## Crystals of space group P-31m: mean nearest-neighbour distance, minimum direct gap, lattice parameter c and effective hole mass

For 6 crystals of space group P-31m we give the mean nearest-neighbour distance, minimum direct gap, lattice parameter c and effective hole mass. All values were computed with r2SCAN using VASP.

```
crystal,mean nearest-neighbour distance (Å),minimum direct gap (eV),c (Å),hole mass (mₑ)
Li3AlGa2O6,1.995,5.65,4.9785,1.2
GaSiO3,1.804,4.53,6.0894,0.6
PbAs2O6,1.921,3.32,5.5235,0.6
PbSb2O6,2.062,2.93,5.4056,0.7
Nb2PbO6,2.053,2.80,5.2924,0.7
LiScPb2O6,2.087,2.05,4.9917,1.3
```

Where the mean nearest-neighbour distance is larger, the minimum direct gap is mostly smaller. Compare Li3AlGa2O6 with GaSiO3: the mean nearest-neighbour distance is 1.995 Å and 1.804 Å respectively, so Li3AlGa2O6 has the larger mean nearest-neighbour distance, yet its minimum direct gap is larger (5.65 eV against 4.53 eV).